## Elastic constant C44, minimum optical phonon frequency and Poisson's ratio of crystals of space group R3m

For 11 crystals of space group R3m we calculated the elastic constant C44, minimum optical phonon frequency and Poisson's ratio with PET-OMat-S, using UPET 0.3.1, and the results are collected in the following table.

```json
[
  {"crystal": "MnHgTe2", "C44 (GPa)": 11.09, "min. optical phonon at Γ (cm⁻¹)": 27.41, "Poisson's ratio": 0.341},
  {"crystal": "MgCd4SeS4", "C44 (GPa)": 14.98, "min. optical phonon at Γ (cm⁻¹)": 29.38, "Poisson's ratio": 0.350},
  {"crystal": "CoNi2Cu", "C44 (GPa)": 68.01, "min. optical phonon at Γ (cm⁻¹)": 94.07, "Poisson's ratio": 0.309},
  {"crystal": "Sc2Ga2InN5", "C44 (GPa)": 73.05, "min. optical phonon at Γ (cm⁻¹)": 72.07, "Poisson's ratio": 0.314},
  {"crystal": "YSc2Ga2N5", "C44 (GPa)": 59.69, "min. optical phonon at Γ (cm⁻¹)": 62.09, "Poisson's ratio": 0.346},
  {"crystal": "Li4NiHg2Sn", "C44 (GPa)": 16.92, "min. optical phonon at Γ (cm⁻¹)": 44.96, "Poisson's ratio": 0.321},
  {"crystal": "LiInTe2", "C44 (GPa)": 1.37, "min. optical phonon at Γ (cm⁻¹)": 20.91, "Poisson's ratio": 0.421},
  {"crystal": "ZnTlAsSe", "C44 (GPa)": 18.03, "min. optical phonon at Γ (cm⁻¹)": 35.49, "Poisson's ratio": 0.299},
  {"crystal": "TaGeC2", "C44 (GPa)": 51.43, "min. optical phonon at Γ (cm⁻¹)": 99.34, "Poisson's ratio": 0.296},
  {"crystal": "Y2Sc4AlN7", "C44 (GPa)": 121.59, "min. optical phonon at Γ (cm⁻¹)": 75.77, "Poisson's ratio": 0.226},
  {"crystal": "Al3GaSb3As", "C44 (GPa)": 26.67, "min. optical phonon at Γ (cm⁻¹)": 39.68, "Poisson's ratio": 0.256}
]
```

On the whole, the elastic constant C44 goes up with the minimum optical phonon frequency: where the minimum optical phonon frequency is higher, the elastic constant C44 tends to be higher too. TaGeC2 and Sc2Ga2InN5 go against this. Although TaGeC2 has the higher minimum optical phonon frequency of the two, 99.34 cm⁻¹ against 72.07 cm⁻¹, its elastic constant C44 is lower, 51.43 GPa against 73.05 GPa. The highest minimum optical phonon frequency belongs to TaGeC2 (99.34 cm⁻¹). The lowest minimum optical phonon frequency belongs to LiInTe2 (20.91 cm⁻¹).